The table below lists the calculated band gap and elastic constant C44 of 9 crystals of space group P3m1. All values were obtained with rev-vdW-DF2 in CP2K.

```
crystal	band gap (eV)	C44 (GPa)
ScInN2	1.3	46
K2Sn2SbP	0.3	16
TiSeS	0.0	14
K2Pb2SbP	0.4	14
ZrHfSe2S2	0.5	12
HfSnS4	1.0	8
Ti2Se3S	0.0	5
Ag2PbBiI	0.3	5
Ag2PbSbI	0.4	4
```

For these crystals, knowing the band gap says little about the elastic constant C44.